A table of crystals of space group P6_3/mmc with densities of states near the Fermi level

Here are 8 crystals of space group P6_3/mmc. We calculated their densities of states near the Fermi level with LDA, using Elk 10.4.9. The geometries here were relaxed with PBEsol first. These calculations used them as they were. The mean atomic mass is just the formula, worked out. No calculation needed.

```
crystal  DOS within 0.2 eV of the Fermi level (states/eV per atom)  mean atomic mass (u)
CoNi3                                                         1.55                 58.75
Mn3Sn                                                         1.27                 70.88
SrSnTe3                                                       0.70                117.83
HgTe                                                          0.55                164.09
Pt2Bi3                                                        0.48                203.42
Nb2PC                                                         0.32                 57.20
Ti2CS                                                         0.24                 34.95
Hf2CS                                                         0.16                100.26
```

In this set of crystals, the density of states near the Fermi level and the mean atomic mass don't show a clear connection. There are 3 crystals here that contain carbon. On average their density of states near the Fermi level is 0.24 states/eV per atom, against 0.91 states/eV per atom for the remaining ones. Which crystal has the highest density of states near the Fermi level? That's CoNi3, at 1.55 states/eV per atom. The lowest belongs to Hf2CS, at 0.16 states/eV per atom.